This table gives calculated Poisson's ratio, transverse speed of sound and elastic constant C44 for 8 crystals of two elements. All values come from PET-OMAD-S calculations that we run in UPET.

| crystal | structure | Poisson's ratio | transverse speed of sound (km/s) | C44 (GPa) |
|---|---|---|---|---|
| InF3 | R-3c | 0.10 | 2.1 | 33.9 |
| MoO3 | P4/nmm | 0.24 | 4.0 | 40.0 |
| HfCd | P4/nmm | 0.27 | 1.9 | 62.0 |
| Li2Ge5 | P4/mbm | 0.29 | 2.3 | 40.0 |
| Zr3Sn | Pm-3n | 0.35 | 2.1 | 20.3 |
| LaSn3 | Cu3Au type | 0.37 | 1.5 | 29.4 |
| NbC | zinc blende | 0.38 | 3.0 | 69.9 |
| CaSi2 | P4_132 | 0.40 | 2.3 | 24.4 |

Sorting the crystals by elastic constant C44 does not bring the Poisson's ratio into any clear order. Of all the crystals here, CaSi2 shows the highest Poisson's ratio, at 0.40, while InF3 shows the lowest Poisson's ratio, at 0.10.